### Table of formation energy, density and mean nearest-neighbour distance for crystals of space group C2/m

Calculated formation energy, density and mean nearest-neighbour distance of 10 crystals of space group C2/m. Method PET-OMAD-S, program UPET. The mean atomic mass is not calculated but taken from the formula.

```
crystal     formation energy (eV/atom)  density (g/cm³)  mean nearest-neighbour distance (Å)  mean atomic mass (u)
IrRu2                           −0.026             16.1                               2.6272                   131
SrCaCd4As4                      −0.607              6.0                               2.7671                    88
TiTa2VC4                        −0.725             10.4                               2.1439                    64
Sc4AlInN6                       −1.524              5.1                               2.1601                    34
Mg2HgC3N6                       −0.316              4.4                               1.4909                    31
NaTlSb2S4                       −0.508              5.2                               2.6931                    75
HfTa4C5                         −0.781             14.3                               2.2172                    96
Sc3AlIn2N6                      −1.113              5.9                               2.1662                    40
NaTlSb2Se4                      −0.476              6.2                               2.8677                    98
NaTlSb2Te4                      −0.317              6.4                               3.0922                   123
```

Crystals with a larger mean nearest-neighbour distance mostly have a higher mean atomic mass. An exception is SrCaCd4As4: its mean nearest-neighbour distance is larger than that of IrRu2 (2.7671 Å against 2.6272 Å), yet its mean atomic mass is lower (88 u against 131 u). Of all entries, NaTlSb2Te4 has the largest mean nearest-neighbour distance and Mg2HgC3N6 the smallest mean nearest-neighbour distance, with 3.0922 Å and 1.4909 Å. With one element replaced down its group (NaTlSb2S4 2.6931 Å, NaTlSb2Se4 2.8677 Å, NaTlSb2Te4 3.0922 Å), mean nearest-neighbour distance goes up at each step.